## Lattice parameter a and density calculated for crystals with the antifluorite structure

TPSS calculations with VASP were performed for 7 crystals with the antifluorite structure, and the resulting lattice parameter a and density are given in the table. The values of the mean atomic mass are derived from the composition alone and are not results of the calculations.

```
crystal,mean atomic mass (u),a (Å),density (g/cm³)
Ca2Sn,66,7.5701,3.045
Hg2Sn,173,6.9905,10.109
Mg2Sn,56,6.7809,3.564
Li2Te,47,6.5286,3.377
Mg2Ge,40,6.3835,3.096
Mg2Si,26,6.3556,1.984
Be2Sn,46,5.8205,4.606
```

As a general tendency, crystals whose mean atomic mass is higher also have a larger lattice parameter a. One counterexample is found in Hg2Sn, whose mean atomic mass is higher than that of Ca2Sn (173 u against 66 u) while its lattice parameter a is smaller (6.9905 Å against 7.5701 Å). The upper end of the lattice parameter a range is occupied by Ca2Sn (7.5701 Å) and the lower end by Be2Sn (5.8205 Å). The lattice parameter a increases monotonically in the series Be2Sn 5.8205 Å, Mg2Sn 6.7809 Å, Ca2Sn 7.5701 Å, which differs only in one element taken from successive periods of the same group.